Below you find the effective electron masses for 14 crystals that contain oxygen. The numbers are calculated values. We used PBE in GPAW 26.7.0. Unlike the other columns, the mean atomic mass depends only on the formula.

| crystal | electron mass (mₑ) | mean atomic mass (u) |
|---|---|---|
| HfTiPb2O6 (P4mm) | 0.9 | 74 |
| BaTiSnPbO6 (P4_2/mmc) | 0.8 | 61 |
| ZrHf2SnO8 (Amm2) | 0.6 | 58 |
| Hg2B2O5 (P-1) | 0.9 | 56 |
| In2O3 (C2/m) | 0.1 | 56 |
| Ba3Ti2SnO9 (Cm) | 1.5 | 51 |
| Hf2SiGeO8 (R3m) | 0.7 | 49 |
| LaY5O9 (Cm) | 1.1 | 48 |
| SiSn3O8 (C2) | 0.5 | 43 |
| MgZn2CdO4 (P1) | 0.2 | 41 |
| ZrGeO4 (P-42_1m) | 0.5 | 38 |
| Co2PbAs2H2O10 (C2/m) | 1.1 | 37 |
| Mg2ZnCdO4 (P4mm) | 0.2 | 36 |
| SnSiO4 (Imm2) | 0.7 | 35 |

The mean atomic mass and the effective electron mass do not follow each other in any clear way in this set. Ba3Ti2SnO9 has the largest effective electron mass in the table, at 1.5 mₑ. In2O3 has the smallest effective electron mass, at 0.1 mₑ.